For 11 crystals of space group Fm-3m, we calculated the elastic constant C12, density and Poisson's ratio with MACE-MPA-0, using MACE. The results are collected in the table that follows.

```
crystal    C12 (GPa)  density (g/cm³)  Poisson's ratio
Rb2TaNbO6       80.8              6.6             0.23
Fe3Sn          146.0              8.7             0.36
FeNi6Pt        176.6             10.6             0.31
BaCa3           13.4              2.3             0.31
SrSn2PbO6       74.6              7.5             0.25
Mg2Sc6C         49.7              2.8             0.29
NaLaTa2O6      112.5              7.9             0.37
Ca2AlSbO6      104.5              4.6             0.25
Sr2AgIO6        61.9              5.7             0.35
Co21Ni2B6      169.3              8.3             0.31
BaSr3           10.6              3.0             0.33
```

The highest density belongs to FeNi6Pt (10.6 g/cm³), while BaCa3 has the lowest (2.3 g/cm³). Crystals with a higher elastic constant C12 tend to have a higher density as well. Compare Ca2AlSbO6 and SrSn2PbO6: the elastic constant C12 is higher for Ca2AlSbO6 (104.5 GPa, against 74.6 GPa), while the density is lower (4.6 g/cm³, against 7.5 g/cm³).